Calculated minimum direct gaps are given for 12 crystals that contain lutetium. The calculations used PBE and were run in Elk. The input structures were relaxed with PBEsol prior to this work. Mean atomic masses in the table are derived from the formulae, not from the calculations.

| crystal | mean atomic mass (u) | minimum direct gap (eV) |
|---|---|---|
| LuAlO3 (P3m1) | 49.99 | 2.79 |
| Lu2AlGaO6 (R3) | 54.26 | 4.58 |
| NaLiLu2O4 (I-4m2) | 55.48 | 4.08 |
| LuYO3 (P3m1) | 62.37 | 4.44 |
| La2LuYO6 (P3m1) | 63.77 | 3.51 |
| LuAlP2 (P3m1) | 65.97 | 1.80 |
| NaLu2AgO4 (I-4m2) | 68.10 | 2.40 |
| LuTaO4 (P-4m2) | 69.99 | 2.74 |
| LaLuO3 (P3m1) | 72.38 | 4.38 |
| Na3LuCdSe4 (P-43m) | 74.69 | 1.30 |
| BaNa3LuSe4 (P-43m) | 77.46 | 2.57 |
| LuZnAgP2 (P3m1) | 82.03 | 0.82 |

The largest minimum direct gap in the table belongs to Lu2AlGaO6 (4.58 eV), the smallest to LuZnAgP2 (0.82 eV). In general, the minimum direct gap is smaller where the mean atomic mass is higher. The relation is a tendency, not a rule. LuYO3 and LuAlO3 do not follow this tendency. LuYO3 has the higher mean atomic mass (62.37 u against 49.99 u), but its minimum direct gap (4.44 eV) is larger than that of LuAlO3 (2.79 eV). Averaged over the 8 crystals that contain oxygen, the minimum direct gap is 3.62 eV, against 1.62 eV for the remaining crystals.